## Density and band gap: results for crystals that contain hydrogen

For 6 crystals that contain hydrogen, we calculated density and band gap with PBE in VASP. The results are in the table.

| crystal | structure | density (g/cm³) | band gap (eV) |
|---|---|---|---|
| AlH3 | Cmcm | 1.2 | 2.9 |
| Ca2PH | P3m1 | 1.9 | 1.6 |
| Na2SbH2I | Pm | 3.4 | 0.5 |
| Sr2PH | P4/mmm | 3.4 | 0.0 |
| ZrHClO | Pmm2 | 4.2 | 0.0 |
| FeHSe2 | Pnnm | 6.2 | 0.0 |

A larger band gap tends to go with a lower density.